The formation energy, band gap and mean nearest-neighbour distance of 8 crystals of space group Cm that contain nitrogen were calculated with LDA, using SIESTA, and are collected in the table. The mean atomic mass column is obtained from the formula, not from the calculations.

| crystal | mean atomic mass (u) | formation energy (eV/atom) | band gap (eV) | mean nearest-neighbour distance (Å) |
|---|---|---|---|---|
| AlGa5As2N4 | 48.46 | −0.63 | 0.0 | 2.0221 |
| Y3Sc2Ga3N8 | 42.37 | −1.66 | 1.4 | 2.0391 |
| Y3Sc2Al3N8 | 34.35 | −2.01 | 1.2 | 2.0096 |
| Ga3As2N | 62.17 | −0.30 | 0.0 | 2.1526 |
| GaIn3N4 | 58.78 | −0.46 | 0.3 | 2.0297 |
| GaIn5As2N4 | 70.81 | −0.25 | 0.0 | 2.1579 |
| Y3Sc2In3N8 | 50.82 | −1.56 | 1.0 | 2.2920 |
| In2PN | 68.66 | −0.17 | 0.0 | 2.2537 |

The band gap tends to fall as the formation energy rises. Y3Sc2Ga3N8 and Y3Sc2Al3N8 go against this: Y3Sc2Ga3N8 has the higher formation energy (−1.66 eV/atom against −2.01 eV/atom), yet its band gap is larger (1.4 eV against 1.2 eV). The series Y3Sc2Al3N8 1.2 eV, Y3Sc2Ga3N8 1.4 eV, Y3Sc2In3N8 1.0 eV varies one element down a group, yet the band gap shows no steady trend.